Mean nearest-neighbour distance, formation energy, bulk modulus and density across crystals of space group Pmmm

Ran 18 crystals of space group Pmmm in VASP 6.6.1 with PBEsol. The table lists the resulting mean nearest-neighbour distance, formation energy, bulk modulus and density.

```
crystal     mean nearest-neighbour distance (Å)  formation energy (eV/atom)  bulk modulus (GPa)  density (g/cm³)
Co3Ag                                     2.401                      0.2794              179.74              9.8
PdIr                                      2.685                      0.0524              284.63             17.4
AlFeRe2                                   2.509                      0.0440              263.77             14.2
TiNbCu2                                   2.653                      0.0095              159.14              7.9
CoNiMo2                                   2.587                     −0.0143              272.47             10.2
Al5Cu                                     2.716                     −0.0282               94.32              3.6
TaRu2W                                    2.720                     −0.0447              296.76             15.6
Fe2PdPt                                   2.648                     −0.1234              212.07             12.9
Tl2Pt10AsP                                2.551                     −0.2027              218.79             18.1
Ti2AlCu                                   2.605                     −0.2354              127.91              5.3
Al5Ru                                     2.610                     −0.2383              123.79              4.4
Al4NiCu3                                  2.510                     −0.3203              141.93              5.9
Ti2TaAl3                                  2.790                     −0.3573              135.74              6.2
CuAuPd4Sn2                                2.768                     −0.3756              161.99             12.1
Ti3MoSi4                                  2.561                     −0.5126              158.02              5.2
Pb4Se3S                                   3.008                     −0.5375               55.17              8.2
Ti3NbSi4                                  2.588                     −0.5694              148.96              5.0
SrCaSbI                                   3.168                     −1.2861               30.92              4.5
```

TaRu2W has the highest bulk modulus in the table, 296.76 GPa. SrCaSbI has the lowest, 30.92 GPa. Most crystals here follow one pattern. The higher the density, the higher the bulk modulus. A few break it. Compare Pb4Se3S and Ti3NbSi4. Pb4Se3S has the higher density, 8.2 g/cm³ against 5.0 g/cm³. But its bulk modulus is lower, 55.17 GPa against 148.96 GPa. Ti2TaAl3 and Ti3MoSi4 are another exception. Ti2TaAl3 has the higher density (6.2 g/cm³ against 5.2 g/cm³), but its bulk modulus is lower (135.74 GPa against 158.02 GPa).